Using VASP at the PBEsol level, we computed the density, volume per atom and degree of spin polarisation near the Fermi level of 19 crystals that contain manganese. The table collects these results.

| crystal | density (g/cm³) | volume per atom (Å³) | degree of spin polarisation (%) |
|---|---|---|---|
| CaMn2Te3 (P-3m1) | 5.765 | 25.58 | 16 |
| Mn2TeS (P3m1) | 4.467 | 25.05 | 59 |
| CaMnSn (P4/nmm) | 4.974 | 23.78 | 19 |
| SrMnSi (P4/nmm) | 4.078 | 23.16 | 18 |
| La2MnN2Cl2 (I4/mmm) | 5.914 | 17.31 | 81 |
| MnSn (P2_13) | 8.786 | 16.41 | 32 |
| LaMnCoSi2 (I-4m2) | 6.458 | 15.89 | 24 |
| MnCrP8 (C2) | 4.049 | 14.55 | 51 |
| TiMn2Ga5 (I4/mmm) | 7.554 | 13.91 | 3 |
| NbMnP2 (P-3m1) | 6.280 | 13.87 | 5 |
| Sr2Mn2O5 (P4/mmm) | 5.532 | 12.18 | 40 |
| MnCoOsSi (F-43m) | 11.559 | 11.93 | 98 |
| MnIn2FeO6 (P-6m2) | 6.201 | 11.69 | 1 |
| Mn3Al2Co3 (P-4m2) | 7.157 | 11.47 | 24 |
| MnFeCoGe (F-43m) | 9.025 | 11.15 | 91 |
| Nb2MnB2 (P4/mbm) | 7.903 | 11.03 | 30 |
| MnCo2Ni (P4/mmm) | 9.325 | 10.31 | 40 |
| Mn3BN3 (P4/mmm) | 6.149 | 8.40 | 11 |
| MnCoB2 (I-4m2) | 7.210 | 7.80 | 35 |

We looked for a link between the degree of spin polarisation near the Fermi level and the density in this table and found none that is clear. No crystal in the table exceeds MnCoOsSi in degree of spin polarisation near the Fermi level (98 %), and none falls below MnIn2FeO6 (1 %).